Results for sheets that contain lead: mean nearest-neighbour distance and minimum direct gap

Below are calculated values of the mean nearest-neighbour distance and minimum direct gap for 15 sheets that contain lead. The method is r2SCAN+rVV10, and the program is VASP.

| crystal | form | mean nearest-neighbour distance (Å) | minimum direct gap (eV) |
|---|---|---|---|
| ZnPbO2 | 3 layers | 2.09 | 1.7 |
| MgPbO2 | single layer | 2.12 | 2.6 |
| SnPbO2 | 2 layers | 2.23 | 1.6 |
| SnPb3O4 | single layer | 2.24 | 2.9 |
| PbO | 4 layers | 2.25 | 2.0 |
| PbPTe3 | single layer | 2.58 | 1.5 |
| PbSe | 3 layers | 2.81 | 1.3 |
| PbIF | 2 layers | 2.82 | 2.5 |
| Pb2TeSe | single layer | 2.94 | 1.2 |
| SnPbTe2 | single layer | 2.95 | 1.1 |
| PbBr2 | single layer | 3.03 | 3.6 |
| PbSb2Te4 | single layer | 3.08 | 1.2 |
| PbIBr | single layer | 3.10 | 3.5 |
| PbBi2Te4 | 2 layers | 3.13 | 0.9 |
| PbI2 | single layer | 3.23 | 3.3 |

At the top of the range in minimum direct gap stands PbBr2, with 3.6 eV. At the bottom stands PbBi2Te4, with 0.9 eV. No clear link between the mean nearest-neighbour distance and the minimum direct gap can be seen here. PbSe and PbIF have nearly the same mean nearest-neighbour distance, 2.81 Å and 2.82 Å. Their minimum direct gap differs clearly, 1.3 eV against 2.5 eV.